Here are 7 crystals that contain tantalum, each with its minimum optical phonon frequency, maximum zone-centre phonon frequency without LO shift, volume per atom and density as calculated using GFN1-xTB in tblite.

```
crystal,structure,min. optical phonon at Γ (cm⁻¹),"max. phonon at Γ, no LO shift (cm⁻¹)",volume per atom (Å³),density (g/cm³)
TaW6,C2/m,90,238,16.6,18.36
TaW6,Fmmm,47,255,17.0,17.89
TaWMo2S8,P3m1,14,441,17.3,6.49
TaWMo2S8,P-6m2,12,441,17.3,6.49
TaSi3Ge3C,Cm,53,688,19.0,5.41
TaMo3Se8,Imm2,15,289,19.5,7.81
TaSi3Ge4,Amm2,26,341,22.7,5.07
```

No crystal in the table has a maximum zone-centre phonon frequency without LO shift above that of TaSi3Ge3C, which comes to 688 cm⁻¹, and none falls below that of TaW6 (C2/m), at 238 cm⁻¹. A higher maximum zone-centre phonon frequency without LO shift tends to go with a lower density in this table. The trend is not without exceptions. The maximum zone-centre phonon frequency without LO shift of TaWMo2S8 (P3m1) is higher than that of TaSi3Ge4, 441 cm⁻¹ compared with 341 cm⁻¹, but the density of TaWMo2S8 (P3m1) is higher: 6.49 g/cm³ against 5.07 g/cm³. These results do not reveal whether each crystal can be produced in practice. A few of them exist only on paper.